Below are the distance to the site's neighbours and change in volume per atom of 14 point defects in crystals that contain tantalum. All values were calculated with PET-MAD-S 1.6 in UPET 0.3.1.

```
crystal     crystal structure                                            defect  mean distance to neighbours (Å)  change in volume (%)
Ta                        bcc                                           3.12% Y                             2.97                  1.39
Ta2V3Mn                  R-3m                                          12.5% Ti                             2.94                 -0.23
Ta4Zn5                 I4/mmm                                          6.67% Ag                             2.89                  0.81
TaMo5                    Cmmm                                             5% Pb                             2.86                  1.72
TaAu3Te2S2               Cmm2   25% Bi, −0.8% biaxial strain in the (010) plane                             2.78                 -0.09
TiTaSi4                  Amm2                        Zr-doped, cell of 30 atoms                             2.71                  2.04
TaCu3Te4                P-43m                        Bi-doped, cell of 32 atoms                             2.70                 -0.24
TaAlO4                   Pbcn                                          6.25% Cl                             2.37                  4.09
Ta2NbC3                 P-3m1                        Sn-doped, cell of 24 atoms                             2.28                  1.20
TaWCN                    Pmm2      25% O, −2% biaxial strain in the (001) plane                             2.22                  0.20
Ta2C                CdI2 type                        Ti-doped, cell of 27 atoms                             2.16                 -0.30
TaC               zinc blende                         N-doped, cell of 32 atoms                             2.08                 -0.42
TaSiC2                 P6_3mc                                           12.5% N                             1.96                 -1.21
TaB2                   P6/mmm  25% P, +0.75% biaxial strain in the (0001) plane                             1.95                 23.67
```

The change in volume per atom ranged from -1.21 % for TaSiC2 with 12.5% N to 23.67 % for TaB2 with 25% P. No clear relation between change in volume per atom and distance to the site's neighbours showed up in this table.